Given below: surface energy and mean nearest-neighbour distance of 9 films that contain silver. All values were calculated with PBEsol, using the unnamed code.

| crystal | crystal structure | film | surface energy (J/m²) | mean nearest-neighbour distance (Å) |
|---|---|---|---|---|
| Ag3AsS4(100) | Pmn2_1 | 11.6 Å | 0.323 | 2.29 |
| Ag2GeTeS2(010) | Imm2 | 11.9 Å | 0.269 | 2.36 |
| ZnGaAgSe3(010) | Cm | 10.0 Å | 0.313 | 2.41 |
| In2CuAgTe2Se2(100) | C2 | 12.2 Å | 0.549 | 2.52 |
| Cu2AgSn(100) | Pmn2_1 | 6.7 Å | 0.972 | 2.67 |
| CuAgSn(001) | I4/mmm | 6.6 Å | 0.846 | 2.77 |
| AlAg8(100) | I4/mmm | 17.1 Å | 1.174 | 2.79 |
| Ag8Au(100) | I4/mmm | 17.2 Å | 1.216 | 2.83 |
| Th2Ag(101) | I4/mcm | 9.1 Å | 1.374 | 3.04 |

Surface energy and mean nearest-neighbour distance mostly rise together: a higher surface energy usually means a larger mean nearest-neighbour distance. Ag3AsS4(100) and Ag2GeTeS2(010) go against this. Ag3AsS4(100) has the higher surface energy (0.323 J/m² against 0.269 J/m²), yet its mean nearest-neighbour distance is smaller: 2.29 Å against 2.36 Å. Th2Ag(101) has the highest surface energy in the table, 1.374 J/m², and Ag2GeTeS2(010) the lowest, 0.269 J/m².